### Calculated distance to the site's neighbours, substitution energy and change in volume per atom of cobalt-doped crystals that contain nitrogen

Calculations with PBEsol, carried out in the unnamed code, provide the distance to the site's neighbours, substitution energy and change in volume per atom of the 8 cobalt-doped crystals that contain nitrogen listed in the table below.

| crystal | crystal structure | defect | mean distance to neighbours (Å) | substitution energy (eV) | change in volume (%) |
|---|---|---|---|---|---|
| WN | WC type | Co-doped, cell of 36 atoms | 2.25 | -0.995 | -0.56 |
| CuBC4N4 | P-43m | Co-doped, cell of 40 atoms | 1.87 | 0.892 | -0.53 |
| CrMo3N4 | P-3m1 | Co-doped, cell of 32 atoms | 2.09 | 1.327 | 0.45 |
| Ti2AlN | P6_3/mmc | Co-doped, cell of 32 atoms | 2.86 | 1.343 | -1.16 |
| CuPN2 | I-42d | Co-doped, cell of 32 atoms | 1.82 | 2.693 | 1.30 |
| GaN | zinc blende | Co-doped, cell of 32 atoms | 1.94 | 3.194 | -0.21 |
| SiN2 | Pa-3 | Co-doped, cell of 48 atoms | 1.91 | 3.230 | 0.29 |
| NbN | WC type | Co-doped, cell of 36 atoms | 2.29 | 3.502 | -0.86 |

Among these crystals, the substitution energy is highest for Co-doped NbN (3.502 eV) and lowest for Co-doped WN (-0.995 eV). There is no evident relation in this table between the change in volume per atom of a crystal and its substitution energy. The defects considered are neutral. Their energies are given for atoms exchanged with the pure elements.